For 12 crystals that contain nitrogen, the birefringence and estimated Vickers hardness were computed at the PBEsol level in VASP 6.6.1 and are listed here.

<table>
<tr><th>crystal</th><th>structure</th><th>birefringence, extraordinary less ordinary index</th><th>estimated Vickers hardness (GPa)</th></tr>
<tr><td>AlGa2N3</td><td>I-4m2</td><td>-0.0080</td><td>16.6</td></tr>
<tr><td>B2PN</td><td>I-42d</td><td>-0.0071</td><td>34.0</td></tr>
<tr><td>GaAlN2</td><td>P-4m2</td><td>-0.0044</td><td>16.9</td></tr>
<tr><td>Al3BN4</td><td>P-43m</td><td>0.0000</td><td>22.0</td></tr>
<tr><td>AlB3N4</td><td>P-43m</td><td>0.0000</td><td>36.6</td></tr>
<tr><td>Si3N4</td><td>Fd-3m</td><td>0.0000</td><td>38.5</td></tr>
<tr><td>Ge2SiN4</td><td>spinel</td><td>0.0000</td><td>29.6</td></tr>
<tr><td>InB3N4</td><td>P-43m</td><td>0.0000</td><td>22.8</td></tr>
<tr><td>Al2GaBN4</td><td>I-4</td><td>0.0146</td><td>21.8</td></tr>
<tr><td>Si3Ge3N8</td><td>R-3m</td><td>0.0469</td><td>31.0</td></tr>
<tr><td>Al5GaN6</td><td>P31m</td><td>0.0481</td><td>17.7</td></tr>
<tr><td>Si5SnN8</td><td>R-3m</td><td>0.0699</td><td>31.9</td></tr>
</table>

Of the crystals in the table, Si5SnN8 had the highest birefringence (0.0699) and AlGa2N3 the lowest birefringence (-0.0080). We found no clear connection between the estimated Vickers hardness and the birefringence of these crystals. Averaged over the 4 crystals that contain silicon, the birefringence was 0.0292. For the remaining crystals the mean was 0.0054.